Volume per atom, minimum direct gap and density for a set of crystals of space group P-4m2

Below you will find 8 crystals of space group P-4m2, together with their volume per atom, minimum direct gap and density. These numbers were calculated using VASP 6.6.1 and PBE. The mean atomic mass is included for comparison. It follows from the formula rather than from the calculations.

| crystal | volume per atom (Å³) | minimum direct gap (eV) | mean atomic mass (u) | density (g/cm³) |
|---|---|---|---|---|
| GeSnC14 | 7.67 | 1.9 | 22 | 4.863 |
| K2Cd2I3Cl3 | 38.68 | 1.1 | 79 | 3.392 |
| AlInAsP | 24.88 | 0.8 | 62 | 4.133 |
| Al2PN | 15.05 | 1.7 | 25 | 2.729 |
| Si3Ge4Sn | 23.69 | 0.3 | 62 | 4.323 |
| Cs3RbPt2Cl12 | 32.03 | 2.0 | 72 | 3.743 |
| Zr2HfSiO8 | 10.96 | 1.6 | 43 | 6.527 |
| Hf3TiO8 | 10.96 | 2.3 | 59 | 8.979 |

The largest volume per atom in this table is that of K2Cd2I3Cl3, 38.68 Å³, while the smallest is that of GeSnC14, 7.67 Å³. Broadly speaking, where the mean atomic mass is higher, the volume per atom is larger as well. Compared with Al2PN, Hf3TiO8 has the higher mean atomic mass (59 u against 25 u), yet its volume per atom of 10.96 Å³ is smaller than the 15.05 Å³ of Al2PN.